Calculated maximum zone-centre phonon frequency without LO shift, elastic constant C33 and Poisson's ratio of crystals of space group R3

Below are calculated values for 9 crystals of space group R3. The table gives the maximum zone-centre phonon frequency without LO shift, elastic constant C33 and Poisson's ratio, computed with PET-MAD-S 1.6 in UPET.

```
crystal    max. phonon at Γ, no LO shift (cm⁻¹)  C33 (GPa)  Poisson's ratio
Li3SI                                     460.6       45.0             0.27
Ag3SBr                                    275.0       46.6             0.39
Ag3SCl                                    281.4       51.0             0.41
Ag3SI                                     255.1       52.4             0.39
Ga7As3P4                                  358.9      148.0             0.24
Ga3Pd4Si                                  317.7      222.4             0.34
Li2NbBiO6                                 788.6      236.0             0.23
Ru4GeSn3                                  246.2      249.0             0.31
TaWMoN3                                   504.0      550.3             0.29
```

In general, a higher maximum zone-centre phonon frequency without LO shift goes with a lower Poisson's ratio. An exception to the trend: Ag3SCl has a higher maximum zone-centre phonon frequency without LO shift than Ru4GeSn3 (281.4 cm⁻¹ against 246.2 cm⁻¹), but a higher Poisson's ratio (0.41 against 0.31). The Poisson's ratio ranges from 0.23 for Li2NbBiO6 to 0.41 for Ag3SCl.